Computed lattice parameter c and band gap for crystals of space group I4/mcm that contain aluminium

Each of the 7 crystals of space group I4/mcm that contain aluminium below appears with its lattice parameter c and band gap. The values come from calculations with r2SCAN in GPAW.

| crystal | c (Å) | band gap (eV) |
|---|---|---|
| Al2Cu | 4.82 | 0.0 |
| Al2Pt | 5.28 | 0.0 |
| Zr2Al | 5.42 | 0.0 |
| AlGaS2 | 5.92 | 0.4 |
| AlGaSe2 | 6.19 | 0.3 |
| AlGaTe2 | 6.71 | 0.6 |
| AlTlTe2 | 6.84 | 0.9 |

The band gap shows no steady trend as one element descends its group: AlGaS2 0.4 eV, AlGaSe2 0.3 eV, AlGaTe2 0.6 eV. The lattice parameter c and the band gap mostly rise together in this table. Compare AlGaSe2 with AlGaS2: the lattice parameter c of AlGaSe2, 6.19 Å, exceeds that of AlGaS2, 5.92 Å, yet the band gap of AlGaSe2, 0.3 eV, is smaller than the 0.4 eV of AlGaS2.